Point defects in crystals that contain gold compared by change in volume per atom and distance to the site's neighbours

This table brings together 8 point defects in crystals that contain gold and their change in volume per atom and distance to the site's neighbours. The numbers come from EAM calculations run in LAMMPS 22 Jul 2025.

<table>
<tr><th>crystal</th><th>crystal structure</th><th>defect</th><th>change in volume (%)</th><th>mean distance to neighbours (Å)</th></tr>
<tr><td>NiAgAuPd</td><td>Cm</td><td>16.7% Cu</td><td>-0.61</td><td>2.7441</td></tr>
<tr><td>AuPt7</td><td>Fm-3m</td><td>14.3% Pd</td><td>-0.61</td><td>2.7800</td></tr>
<tr><td>MgAuPd6</td><td>P4/mmm</td><td>Ag-doped, cell of 32 atoms</td><td>0.33</td><td>2.7940</td></tr>
<tr><td>AgAuPd2</td><td>P2/m</td><td>Pt-doped, cell of 32 atoms</td><td>-0.10</td><td>2.7999</td></tr>
<tr><td>Au</td><td>bcc</td><td>Ag-doped, cell of 32 atoms</td><td>-0.07</td><td>2.8426</td></tr>
<tr><td>Au2Pb</td><td>Imma</td><td>Ag-doped, +2.4% biaxial strain in the (110) plane, cell of 36 atoms</td><td>0.17</td><td>2.8702</td></tr>
<tr><td>Au4Pt</td><td>R-3m</td><td>Pb-doped, cell of 35 atoms</td><td>2.77</td><td>3.0149</td></tr>
<tr><td>Ag6Au7</td><td>R-3m</td><td>Pb-doped, cell of 52 atoms</td><td>1.03</td><td>3.2118</td></tr>
</table>

No crystal here goes above the distance to the site's neighbours of Pb-doped Ag6Au7, which is 3.2118 Å, or below that of NiAgAuPd with 16.7% Cu, which is 2.7441 Å. If you sort the crystals by change in volume per atom, the distance to the site's neighbours generally climbs along with it, if not at every single step. Not all crystals follow this pattern. The change in volume per atom is larger for Ag-doped MgAuPd6 (0.33 %) than for Ag-doped Au (-0.07 %), whereas the distance to the site's neighbours of Ag-doped MgAuPd6 (2.7940 Å) is smaller than that of Ag-doped Au (2.8426 Å). The mean distance to the site's neighbours is 2.7793 Å among the 3 crystals that contain palladium, compared with 2.9439 Å among the rest.